Table of minimum direct gaps for crystals that contain gallium

Using CP2K at the PBE+D3(BJ) level, we calculated the minimum direct gaps of 15 crystals that contain gallium. The results are tabulated below. The geometries used here were obtained from an earlier relaxation with PBEsol. Unlike the other columns, the mean atomic mass requires no calculation, as it is fixed by the formula.

| crystal | structure | minimum direct gap (eV) | mean atomic mass (u) |
|---|---|---|---|
| AlGa2As3 | Imm2 | 0.841 | 65 |
| AlGaS3 | R-3c | 1.429 | 39 |
| Al2Ga2PN3 | Pm | 0.317 | 33 |
| GaIn3AsP3 | Pmm2 | 0.437 | 73 |
| AlGa5P6 | Pm | 1.692 | 47 |
| AlGa2As2P | Pm | 1.147 | 58 |
| Ga2InN3 | R3 | 0.862 | 49 |
| AlGa2Sb3 | P3m1 | 0.274 | 89 |
| Ga3In2As4P | I-4m2 | 0.197 | 77 |
| Al3GaO6 | Cm | 4.143 | 25 |
| Al3Ga2InN6 | P3m1 | 1.250 | 35 |
| GaInP2 | Pmn2_1 | 1.022 | 62 |
| Ga2O3 | R-3c | 2.938 | 37 |
| LiGaS2 | P2_1 | 2.388 | 35 |
| AlGaIn2O6 | Cm | 1.582 | 42 |

Of the crystals listed, Al3GaO6 has the largest minimum direct gap (4.143 eV) and Ga3In2As4P the smallest (0.197 eV). On the whole, the minimum direct gap tends to fall as the mean atomic mass rises. Compare AlGa5P6 with Al2Ga2PN3: the former has the higher mean atomic mass, at 47 u against 33 u, but its minimum direct gap of 1.692 eV is larger than the 0.317 eV of Al2Ga2PN3.